This data set lists the distance to the site's neighbours and substitution energy of 9 point defects in crystals that contain cobalt. All values were calculated with PET-OMat-S in UPET.

| crystal | crystal structure | defect | mean distance to neighbours (Å) | substitution energy (eV) |
|---|---|---|---|---|
| LaCoCuSi2 | I-4m2 | Mn-doped, cell of 25 atoms | 2.473 | 0.3 |
| ZrCo2Si2 | I4/mmm | Nb-doped, cell of 25 atoms | 2.961 | 1.2 |
| AlCoCu2 | P4mm | Pt-doped, cell of 32 atoms | 2.702 | -0.5 |
| TiCo3 | Cu3Au type | Nb-doped, cell of 32 atoms | 2.557 | 0.5 |
| ZrGaCo2 | Heusler | Al-doped, cell of 32 atoms | 2.612 | -0.3 |
| TiAlCo2 | Heusler | Ir-doped, cell of 32 atoms | 2.584 | -0.7 |
| Co3PdSi3Ge | R3 | Sb-doped, cell of 32 atoms | 2.735 | 1.4 |
| Co9S8 | Fm-3m | Ga-doped, cell of 34 atoms | 2.521 | 0.7 |
| Ga3CoCu | P3m1 | Ir-doped, cell of 30 atoms | 2.640 | -0.4 |

Of the crystals listed, Ir-doped TiAlCo2 has the lowest substitution energy (-0.7 eV) and Sb-doped Co3PdSi3Ge the highest (1.4 eV). There is no discernible trend connecting substitution energy with distance to the site's neighbours in this set. The mean substitution energy is 1.0 eV for the 3 crystals that contain silicon and -0.1 eV for those that do not. The defects are treated as neutral. Atoms added or removed are taken from or returned to the pure elements.